In FLEUR, with PBE, the density of states near the Fermi level and density of states at the Fermi level were calculated for 9 elemental crystals, and the table reports the results. Before these calculations, all structures were relaxed with PBEsol.

| crystal | structure | DOS within 0.2 eV of the Fermi level (states/eV per atom) | DOS at the Fermi level (states/eV per atom) |
|---|---|---|---|
| Mn | fcc | 1.4 | 1.5 |
| Ag | bcc | 0.3 | 0.3 |
| Ti | fcc | 1.6 | 1.6 |
| W | bcc | 0.4 | 0.4 |
| Ru | bcc | 1.9 | 2.0 |
| Fe | bcc | 0.9 | 0.9 |
| Ni | bcc | 1.6 | 1.5 |
| Ti | hcp | 1.1 | 0.9 |
| Mn | bcc | 2.0 | 2.1 |

Among these crystals, Mn (bcc) has the highest density of states at the Fermi level, at 2.1 states/eV per atom, while Ag has the lowest, at 0.3 states/eV per atom. Crystals with a higher density of states near the Fermi level mostly have a higher density of states at the Fermi level as well.